The table lists the gap between filled and empty levels and maximum shift of a host atom of 7 point defects in crystals that contain zirconium, calculated with PBEsol in Quantum ESPRESSO.

| crystal | crystal structure | defect | gap between filled and empty levels (eV) | max. shift of a host atom (Å) |
|---|---|---|---|---|
| ZrHf2TiO8 | C2/m | Zr-on-Hf antisite, cell of 36 atoms | 2.6 | 0.01 |
| Sr2ZrHfO6 | Pmna | Zr-on-Hf antisite, cell of 40 atoms | 3.7 | 0.02 |
| ZrO2 | P4_2/nmc | O vacancy, cell of 23 atoms | 1.0 | 0.09 |
| ZrHfTi2O8 | P2 | O vacancy (site 2 of 4), cell of 23 atoms | 0.3 | 0.13 |
| Sr2ZrTiO6 | I4/m | Zr-on-Ti antisite, cell of 40 atoms | 2.9 | 0.16 |
| ZrHfPb2O6 | R3m | H interstitial, cell of 31 atoms | 0.1 | 0.21 |
| SrZrN2 | R-3m | Zr-on-Sr antisite, cell of 52 atoms | 0.0 | 0.30 |

The largest maximum shift of a host atom belongs to the Zr-on-Sr antisite in SrZrN2, at 0.30 Å. The smallest maximum shift of a host atom belongs to the Zr-on-Hf antisite in ZrHf2TiO8, at 0.01 Å. Crystals with a larger gap between filled and empty levels tend to have a smaller maximum shift of a host atom, though not without exception. Compare the Zr-on-Ti antisite in Sr2ZrTiO6 with the O vacancy in ZrO2: the gap between filled and empty levels is larger for the Zr-on-Ti antisite in Sr2ZrTiO6 (2.9 eV) than for the O vacancy in ZrO2 (1.0 eV), while the maximum shift of a host atom of the Zr-on-Ti antisite in Sr2ZrTiO6 (0.16 Å) is larger than that of the O vacancy in ZrO2 (0.09 Å). This is an exception to the tendency. If we take only the 4 crystals that contain hafnium, the mean maximum shift of a host atom is 0.09 Å. The crystals outside this group give a mean of 0.18 Å.